## Electron affinity and band gap, computed for films that contain phosphorus

This table covers 11 films that contain phosphorus. Their electron affinity and band gap were calculated with revPBE using GPAW. All structures were first relaxed with PBEsol.

| crystal | crystal structure | film | electron affinity (eV) | band gap (eV) |
|---|---|---|---|---|
| Al3Ga2AsP4(010) | Cm | 3.9 Å | 3.489 | 2.1 |
| AlGa3As2P2(010) | Cm | 3.9 Å | 3.580 | 1.8 |
| Al2GaP3(11-20) | P3m1 | 7.7 Å | 4.108 | 1.4 |
| GaP(110) | zinc blende | 7.7 Å | 3.945 | 1.3 |
| GaIn2AsP2(100) | Imm2 | 8.2 Å | 3.777 | 1.2 |
| InBAsP(11-20) | P3m1 | 7.4 Å | 3.844 | 0.8 |
| CdSiP2(11-20) | R3m | 7.8 Å | 4.457 | 0.5 |
| Ga5As3P2(010) | Cm | 5.9 Å | 4.683 | 0.3 |
| Al3As2P(010) | Cc | 6.0 Å | 5.032 | 0.2 |
| MgCd2AsP(11-20) | P3m1 | 6.3 Å | 4.615 | 0.2 |
| Al3SbAsP(010) | Cm | 6.1 Å | 4.878 | 0.2 |

In most cases, a crystal whose electron affinity is larger has a smaller band gap. Compared with GaIn2AsP2(100), Al2GaP3(11-20) has a larger electron affinity, 4.108 eV against 3.777 eV. Even so, its band gap of 1.4 eV is larger than that of GaIn2AsP2(100), 1.2 eV. The electron affinity ranges from 3.489 eV for Al3Ga2AsP4(010) to 5.032 eV for Al3As2P(010). A mean electron affinity of 3.930 eV holds for the 6 crystals that contain gallium. For the remaining crystals it is 4.565 eV.